**Sheets that contain germanium: energy above the bulk, ionisation energy, minimum direct gap and mean nearest-neighbour distance**

Below are the energy above the bulk, ionisation energy, minimum direct gap and mean nearest-neighbour distance of 8 sheets that contain germanium. The values are results of PBE+D3(BJ) calculations carried out with VASP.

| crystal | form | energy above the bulk (J/m²) | ionisation energy (eV) | minimum direct gap (eV) | mean nearest-neighbour distance (Å) |
|---|---|---|---|---|---|
| Ge2CO2 | 5 layers | 0.38 | 7.515 | 1.48 | 1.85 |
| GeSnSe2S2 | 3 layers | 0.37 | 5.709 | 0.35 | 2.53 |
| GeSeS | single layer | 0.37 | 5.639 | 0.72 | 2.48 |
| GeSnS4 | single layer | 0.33 | 6.479 | 1.16 | 2.46 |
| GaGeTe | single layer | 0.32 | 5.011 | 1.00 | 2.52 |
| GeS2 | single layer | 0.31 | 5.598 | 1.68 | 2.25 |
| CdGeI4 | 2 layers | 0.22 | 5.850 | 2.37 | 3.00 |
| CdGeBr6 | single layer | 0.20 | 6.940 | 1.50 | 2.55 |

The energy above the bulk and the minimum direct gap tend to change in opposite directions: crystals with a higher energy above the bulk mostly have a smaller minimum direct gap. The trend is broken by Ge2CO2 and GaGeTe. With 0.38 J/m², Ge2CO2 has a higher energy above the bulk than GaGeTe with 0.32 J/m², but the minimum direct gap of Ge2CO2 (1.48 eV) is larger than that of GaGeTe (1.00 eV). The highest energy above the bulk in the table is that of Ge2CO2, 0.38 J/m², and the lowest is that of CdGeBr6, 0.20 J/m². The 4 crystals that contain sulfur have a mean energy above the bulk of 0.34 J/m². For the others, the mean is 0.28 J/m².